The following table contains the minimum direct gaps of 7 crystals that contain germanium. None of the values are measured. They were obtained from calculations with SCAN in VASP. Structural relaxation was done separately, with r2SCAN, before the properties were calculated. The mean atomic mass is derived from the composition given by the formula, not from any calculation.

| crystal | structure | minimum direct gap (eV) | mean atomic mass (u) |
|---|---|---|---|
| TiGeO4 | I-4m2 | 3.08 | 30.7 |
| ZrSiGe2O8 | Cmmm | 2.78 | 32.7 |
| Sc3Ge2N3O4 | I-4m2 | 2.48 | 32.2 |
| Ge3Sn9O16 | C222 | 1.80 | 55.1 |
| ZrGeO4 | P-4m2 | 1.58 | 38.0 |
| MgCdGe2O4 | P4mm | 1.29 | 43.2 |
| Si4GeSn | P3m1 | 0.58 | 50.6 |

In this set, TiGeO4 stands at the top in minimum direct gap, with 3.08 eV, and Si4GeSn at the bottom, with 0.58 eV. Crystals with a larger minimum direct gap tend to have a lower mean atomic mass, although the relation is not strict. Not every pair follows this rule. With 1.80 eV against 1.29 eV, Ge3Sn9O16 has a larger minimum direct gap than MgCdGe2O4, but its mean atomic mass is higher: 55.1 u compared with 43.2 u. A calculation of this kind does not reveal whether a crystal can be made. Some of the crystals considered here exist only on paper.